The mean nearest-neighbour distance and density of 14 crystals that contain mercury appear in the table that follows. They come from calculations with MACE-MPA-0, carried out in MACE 0.3.16.

```
crystal                structure  mean nearest-neighbour distance (Å)  density (g/cm³)
Mg5HgSe2S4                  P3m1                               2.5047              3.3
MgCd2HgS4                     Cm                               2.5274              4.7
Mg4Zn3HgTe6Se2                Cm                               2.6532              4.7
Cs2Y2Hg2Se5S                Amm2                               2.8407              5.4
Cd2HgTe2Se                 I-4m2                               2.7992              6.1
MgHgSi2O6                     R3                               1.8693              6.1
Hg2Pb2SeS3                   R3m                               2.7096              6.3
HgTe4S                      Pmmn                               2.8254              6.5
Zn2Hg3Te3Se2                 R3m                               2.6829              6.7
HgSiAsN                     P3m1                               2.0375              6.8
NiHgF3          cubic perovskite                               2.2042              7.8
MgHg4O5                      R3m                               2.1612              8.8
EuLu3Cd2Hg2                P-4m2                               3.1871             10.5
CoHgPt2O4                   P2/m                               1.9818             11.6
```

Knowing the mean nearest-neighbour distance of a crystal in this table tells us little about its density.